Tantalum vacancies in crystals that contain oxygen: maximum atomic spin moment and maximum gap near the Fermi level

Here 9 tantalum vacancies in crystals that contain oxygen are set side by side by their maximum atomic spin moment and maximum gap near the Fermi level. Every value was computed with PBEsol using Quantum ESPRESSO.

| crystal | crystal structure | defect | max. spin moment of an atom (μB) | max. gap near the Fermi level (eV) |
|---|---|---|---|---|
| Ta3NbO10 | P1 | Ta vacancy (site 1 of 3), cell of 27 atoms | 0.286 | 1.2 |
| Ta3VO10 | P-4 | Ta vacancy (4-fold site), cell of 27 atoms | 1.053 | 0.7 |
| NaLiTa2O6 | R3 | Ta vacancy (site 1 of 2), cell of 39 atoms | 0.261 | 1.0 |
| Ba2TaAlO6 | P4/mmm | Ta vacancy, cell of 39 atoms | 0.475 | 2.7 |
| BaLi2Ta2O7 | I4/mmm | Ta vacancy, cell of 23 atoms | 0.984 | 1.6 |
| LiTaGeO5 | C2/c | Ta vacancy, cell of 31 atoms | 0.724 | 2.8 |
| ScTaO4 | Pc | Ta vacancy, cell of 23 atoms | 0.538 | 2.5 |
| YTaO4 | P2/c | Ta vacancy, cell of 23 atoms | 0.792 | 2.8 |
| LiTaO3 | R3c | Ta vacancy, cell of 39 atoms | 0.828 | 2.4 |

The maximum atomic spin moment and the maximum gap near the Fermi level show no clear connection in this table.